The following table brings together 8 films that contain nitrogen, with electron affinity, band gap and surface energy for each, as calculated with LDA in the program VASP 6.6.1.

| crystal | crystal structure | film | electron affinity (eV) | band gap (eV) | surface energy (J/m²) |
|---|---|---|---|---|---|
| InN(11-20) | wurtzite | 5.3 Å | 5.1 | 0.339 | 1.7 |
| SrHfN2(11-20) | R-3m | 8.2 Å | 2.5 | 0.358 | 1.9 |
| InAlN2(11-20) | P3m1 | 4.9 Å | 4.7 | 0.712 | 1.8 |
| AlGaInN3(001) | P2_1 | 9.8 Å | 4.6 | 1.679 | 2.2 |
| ScAlN2(11-20) | R3m | 9.7 Å | 2.5 | 2.043 | 1.7 |
| BN(110) | zinc blende | 12.8 Å | 4.5 | 2.403 | 3.5 |
| Si2N2O(010) | Cmc2_1 | 5.5 Å | 4.0 | 2.598 | 2.3 |
| AlN(10-10) | wurtzite | 8.0 Å | 3.3 | 2.602 | 2.5 |

There is a general trend linking the two properties. Crystals whose band gap is larger mostly have a surface energy that is higher too. ScAlN2(11-20) and SrHfN2(11-20) go against the tendency: ScAlN2(11-20) has the larger band gap of the two (2.043 eV against 0.358 eV), while its surface energy is lower (1.7 J/m² against 1.9 J/m²). The largest band gap in the table belongs to AlN(10-10), at 2.602 eV, while InN(11-20) sits at the other end with 0.339 eV.